# Computed minimum direct gaps for crystals that contain scandium

The minimum direct gaps of 14 crystals that contain scandium were computed at the G0W0@PBE level with VASP 6.6.1. The table below gives the results. The calculations used structures relaxed beforehand with PBEsol. Mean atomic masses were taken from the chemical formulas, not from the calculations.

```
crystal             mean atomic mass (u)  minimum direct gap (eV)
ScAlN2 (P-6m2)                        25                    2.843
ScAl2GaN4 (P-42m)                     28                    4.602
LiScS2 (P-6m2)                        29                    2.534
Sc3GaN4 (P-43m)                       33                    3.012
Sc3GaN4 (P4/mmm)                      33                    1.122
Sc3GaN4 (Pmmm)                        33                    1.235
CaScGaC2 (P-4m2)                      36                    1.410
Sc2AlInN4 (P-4m2)                     36                    2.735
Sc4InN5 (I4/m)                        36                    2.462
ScGa2N3 (P3m1)                        38                    3.100
Sc3InN4 (Cmmm)                        38                    1.706
ScTaO4 (Cmmm)                         48                    4.040
Ba2ScNbO6 (Pmm2)                      51                    2.873
Ba2ScTaO6 (P4/mmm)                    60                    2.637
```

Across the table, the minimum direct gap ranged from 1.122 eV for Sc3GaN4 (P4/mmm) to 4.602 eV for ScAl2GaN4. Sorting by the mean atomic mass did not bring the minimum direct gap into any clear order here. For the 3 entries that contain aluminium, the mean minimum direct gap came to 3.393 eV. For the others it came to 2.376 eV.